Here are 6 crystals that contain magnesium together with their mean nearest-neighbour distance, electronic permittivity and maximum zone-centre phonon frequency without LO shift. These values are calculated, not measured: the method is PBEsol, and the program is Quantum ESPRESSO.

| crystal | structure | mean nearest-neighbour distance (Å) | electronic relative permittivity | max. phonon at Γ, no LO shift (cm⁻¹) |
|---|---|---|---|---|
| MgF2 | P6_222 | 1.869 | 1.519 | 621 |
| MgZnS2 | P-4m2 | 2.359 | 5.050 | 350 |
| MgZn2O3 | P-3m1 | 2.117 | 4.493 | 559 |
| Mg2ZnCdSe4 | Pm | 2.512 | 6.253 | 305 |
| Mg2Zn2SeS3 | P3m1 | 2.374 | 5.341 | 383 |
| MgF2 | fluorite | 2.138 | 2.164 | 392 |

Comparing the columns, crystals with a higher electronic permittivity mostly have a larger mean nearest-neighbour distance as well. A departure from this is found for MgZn2O3 and MgF2 (fluorite). Although the electronic permittivity of MgZn2O3 is higher (4.493 versus 2.164), its mean nearest-neighbour distance is smaller (2.117 Å versus 2.138 Å). If we sort by mean nearest-neighbour distance, Mg2ZnCdSe4 comes out on top with 2.512 Å and MgF2 (P6_222) ends up last with 1.869 Å.